Crystals of two elements: computed net spin moment per atom and volume per atom

Below are 7 crystals of two elements with their net spin moment per atom and volume per atom. The values were calculated with PW91, using GPAW.

```
crystal             net moment per atom (μB)  volume per atom (Å³)
FeO (rock salt)                        2.000                10.040
FeCo3 (Cu3Au type)                     1.867                11.191
FeNi (WC type)                         1.574                11.327
MnGa (P4/mmm)                          1.235                13.487
CoF2 (rutile)                          1.000                11.954
HfCo (CsCl type)                       0.387                15.834
CuRh (WC type)                         0.155                13.390
```

The volume per atom ranges from 10.040 Å³ for FeO to 15.834 Å³ for HfCo. As a tendency, a larger net spin moment per atom goes with a smaller volume per atom. MnGa and CoF2 go against this. The net spin moment per atom of MnGa is larger (1.235 μB against 1.000 μB), but its volume per atom is larger (13.487 Å³ against 11.954 Å³). Of the crystals, 3 contain iron. Their mean volume per atom is 10.853 Å³, that of the others 13.666 Å³.